# Table of density and volume per atom for crystals of space group R-3m

For 14 crystals of space group R-3m we calculated density and volume per atom with r2SCAN, using VASP 6.6.1, and collected the results in the table.

```
crystal    density (g/cm³)  volume per atom (Å³)
AgAu                14.555                17.389
NbW                 13.245                17.347
Ta2GeC              12.850                14.426
NbIn                 8.275                20.843
HfTi4N5              7.340                 9.953
CaCu4As2             6.627                15.897
MgPdO2               6.487                10.413
NbGaO2               6.421                12.584
V5CN4                6.147                 8.719
Ge2Sn3               5.534                30.088
CoNi4Si10            4.968                12.802
GeSnS2               4.838                21.919
Ga4I7                4.325                40.737
Ti5Al2C3             4.154                13.165
```

Sorting the crystals by volume per atom leaves the densities without a clear trend. The mean atomic mass in u, divided by the volume per atom in Å³ and multiplied by 1.6605, gives the density in g/cm³. Ga4I7 tops the table in volume per atom with 40.737 Å³, while V5CN4 comes last with 8.719 Å³.